### Gallium-doped crystals: change in volume per atom, substitution energy and distance to the site's neighbours

The table lists the change in volume per atom, substitution energy and distance to the site's neighbours of 11 gallium-doped crystals, calculated with PBE in VASP.

```
crystal     crystal structure                      defect  change in volume (%)  substitution energy (eV)  mean distance to neighbours (Å)
Sn2Pb3SeS4                 Cm  Ga-doped, cell of 30 atoms                -1.469                      0.65                           2.9014
ZnCd2Te3                 P3m1  Ga-doped, cell of 24 atoms                 1.661                      0.74                           2.8492
Al4CuIr                  I422  Ga-doped, cell of 24 atoms                 1.453                      2.37                           2.6611
Co3IrSi4                   R3  Ga-doped, cell of 32 atoms                 0.729                      0.53                           2.6506
SrAl2Si2                P-3m1  Ga-doped, cell of 30 atoms                -0.004                      0.21                           2.5562
CoNiSi4                P4/mmm  Ga-doped, cell of 24 atoms                 5.200                      3.77                           2.5160
Si3Sn                    P3m1  Ga-doped, cell of 36 atoms                -1.569                     -0.36                           2.4123
Si7Ge                     R3m  Ga-doped, cell of 32 atoms                 0.538                      0.62                           2.4035
Sr2HfSnO6                I4/m  Ga-doped, cell of 40 atoms                -0.877                      1.61                           2.0367
Si3N4                   I-43d  Ga-doped, cell of 28 atoms                 2.248                      2.98                           1.9189
TiZn2O4                P4_122  Ga-doped, cell of 28 atoms                -0.341                      0.20                           1.9084
```

Across the table, the distance to the site's neighbours and the substitution energy vary without any evident connection. With 2.6611 Å and 2.6506 Å, Ga-doped Al4CuIr and Ga-doped Co3IrSi4 almost match in distance to the site's neighbours, yet they reach a substitution energy of 2.37 eV and 0.53 eV. The distance to the site's neighbours ranges from 1.9084 Å for Ga-doped TiZn2O4 to 2.9014 Å for Ga-doped Sn2Pb3SeS4.

The defect energies refer to neutral defects, with atoms exchanged with the pure elements.